Table of elastic constant C13, elastic constant C11 and Young's modulus for crystals that contain platinum

I calculated the elastic constant C13, elastic constant C11 and Young's modulus of 9 crystals that contain platinum with PET-OMAD-S in UPET, and the table below lists the results.

| crystal | structure | C13 (GPa) | C11 (GPa) | Young's modulus (GPa) |
|---|---|---|---|---|
| Ta2Pt6Si | P-6 | 177 | 339.3 | 95.3 |
| PdPtSbAs | P3m1 | 111 | 148.8 | 51.1 |
| ZnAl4Pt | I422 | 82 | 156.9 | 87.3 |
| LaGa3Pt | I4mm | 75 | 120.3 | 81.2 |
| ZnAl2Pt | P-3m1 | 61 | 74.3 | 48.4 |
| PdPtTe2 | R3m | 56 | 103.7 | 39.6 |
| Li2Cd4AuPt | R3m | 27 | 125.7 | 50.0 |
| PtSn3S8 | R-3m | 23 | 71.6 | 59.4 |
| LiPtClO6 | P312 | 19 | 271.5 | 75.5 |

As a rule, a higher Young's modulus goes with a higher elastic constant C11 in this table. An exception I find is LaGa3Pt, whose Young's modulus (81.2 GPa) is higher than that of PdPtSbAs (51.1 GPa) while its elastic constant C11 (120.3 GPa) is lower than that of PdPtSbAs (148.8 GPa).

PtSn3S8 and PdPtTe2 are another exception: PtSn3S8 has the higher Young's modulus (59.4 GPa against 39.6 GPa), yet its elastic constant C11 is lower (71.6 GPa against 103.7 GPa). In this set the Young's modulus is lowest for PdPtTe2 (39.6 GPa) and highest for Ta2Pt6Si (95.3 GPa).